**Crystals that contain yttrium: maximum zone-centre phonon frequency without LO shift, minimum direct gap, birefringence and refractive index**

The following table gathers 7 crystals that contain yttrium. For each of them, the maximum zone-centre phonon frequency without LO shift, minimum direct gap, birefringence and refractive index were obtained by calculation with PBE in Quantum ESPRESSO 7.5.

```
crystal,structure,"max. phonon at Γ, no LO shift (cm⁻¹)",minimum direct gap (eV),"birefringence, extraordinary less ordinary index",long-wavelength refractive index
Ba2YBiO6,Fm-3m,678,2.0,0.00,2.19
Cs2NaYCl6,Fm-3m,271,5.1,0.00,1.64
Cs2YAgCl6,Fm-3m,278,4.1,0.00,1.76
Ba2YTaO6,Fm-3m,787,3.5,0.00,2.14
YAsO4,I4_1/amd,834,3.6,0.15,1.90
YAlN2,P-4m2,598,2.3,0.08,2.52
Y2O3,R-3c,566,4.6,-0.06,2.03
```

Of all the crystals in the table, Cs2NaYCl6 has the largest minimum direct gap, 5.1 eV, and Ba2YBiO6 the smallest, 2.0 eV. Crystals with a larger minimum direct gap tend to have a lower refractive index, though the rule is not without exceptions. Exceptions exist, and YAlN2 and Ba2YBiO6 provide one. Although YAlN2 has the larger minimum direct gap of the two, 2.3 eV against 2.0 eV, its refractive index of 2.52 is higher than that of Ba2YBiO6, 2.19.